Mean nearest-neighbour distance, density and formation energy computed for crystals that contain tin

Calculated quantities: mean nearest-neighbour distance, density and formation energy. Set: 10 crystals that contain tin. Method: LDA. Program: GPAW 26.7.0. Unlike the other quantities, the mean atomic mass requires no calculation of the crystal. It is fixed by the formula.

| crystal | structure | mean nearest-neighbour distance (Å) | density (g/cm³) | mean atomic mass (u) | formation energy (eV/atom) |
|---|---|---|---|---|---|
| Rb2SnCl6 | Fm-3m | 2.65 | 3.603 | 55.8 | -1.7136 |
| Zr4CdSnC2 | P-6m2 | 2.47 | 7.489 | 77.5 | -0.7714 |
| Ti6AlSnC2 | Fm-3m | 2.24 | 5.375 | 45.7 | -0.6671 |
| Nb6SnPb | Pm-3 | 2.65 | 10.229 | 110.4 | -0.0989 |
| Si6GeSn | P-42m | 2.39 | 3.471 | 45.0 | 0.0720 |
| Sn2PN3 | P2_1 | 1.76 | 6.521 | 51.7 | 0.1510 |
| Si2Sn | P3m1 | 2.45 | 4.079 | 58.3 | 0.1566 |
| GeSn6C5 | P3m1 | 2.20 | 6.879 | 70.4 | 0.7701 |
| SiSnC2 | P-6m2 | 1.93 | 4.380 | 42.7 | 1.1020 |
| Ge5SnC2 | P3m1 | 2.18 | 5.485 | 63.2 | 1.1096 |

The largest value of formation energy is found for Ge5SnC2, the smallest for Rb2SnCl6. The two values are 1.1096 eV/atom and -1.7136 eV/atom. Crystals with a higher formation energy mostly have a smaller mean nearest-neighbour distance.

Si2Sn and Ti6AlSnC2 deviate from this tendency. Si2Sn has the higher formation energy of the two (0.1566 eV/atom against -0.6671 eV/atom), yet its mean nearest-neighbour distance is larger than that of Ti6AlSnC2 (2.45 Å against 2.24 Å). The 3 crystals that contain germanium have a mean formation energy of 0.6506 eV/atom. The others have a mean of -0.2631 eV/atom.